Calculated distance to the site's neighbours and change in volume per atom of point defects in crystals that contain tellurium

The table lists the distance to the site's neighbours and change in volume per atom of 12 point defects in crystals that contain tellurium. All values were calculated with PET-OMat-S+D3(BJ) in UPET 0.3.1.

```
crystal     crystal structure                      defect  mean distance to neighbours (Å)  change in volume (%)
ZnTe              zinc blende  Rh-doped, cell of 32 atoms                             2.56                -0.653
MgCd4Te4Se                 Cm                    12.5% Sb                             2.75                -0.038
CdTe              zinc blende  Pt-doped, cell of 32 atoms                             2.62                -1.705
ZnCd5Te5S                P3m1  Cu-doped, cell of 36 atoms                             2.49                -1.913
GaInTeSe                P-6m2  Cd-doped, cell of 32 atoms                             2.79                -0.684
BiTeCl                 P6_3mc   S-doped, cell of 24 atoms                             2.83                -1.796
TeSe5                      C2   I-doped, cell of 24 atoms                             2.76                 1.927
Ga2TeSe                 P-6m2  Bi-doped, cell of 32 atoms                             2.73                 0.162
BiSb3Te5Se                R3m   I-doped, cell of 30 atoms                             3.21                 2.048
CdHg4Te5                I-4m2                    12.5% In                             2.84                 0.932
Ga4TeSe2S                P3m1                       25% P                             2.31                -2.104
In4TeSeS2                P3m1  Br-doped, cell of 32 atoms                             2.84                 1.822
```

At 2.048 %, the change in volume per atom of I-doped BiSb3Te5Se is the largest in the set. At -2.104 %, that of Ga4TeSe2S with 25% P is the smallest. Where the change in volume per atom is larger, the distance to the site's neighbours is usually larger as well. A counterexample is found in Bi-doped Ga2TeSe and S-doped BiTeCl. With 0.162 % against -1.796 %, Bi-doped Ga2TeSe has the larger change in volume per atom. With 2.73 Å against 2.83 Å, its distance to the site's neighbours is still smaller than that of S-doped BiTeCl. Another exception involves MgCd4Te4Se with 12.5% Sb and Cd-doped GaInTeSe. Here MgCd4Te4Se with 12.5% Sb has a larger change in volume per atom, -0.038 % versus -0.684 %. Its distance to the site's neighbours of 2.75 Å is still smaller than the 2.79 Å of Cd-doped GaInTeSe. Averaged over the 7 crystals that contain selenium, the change in volume per atom is 0.448 %. For the rest of the table the mean is -1.027 %.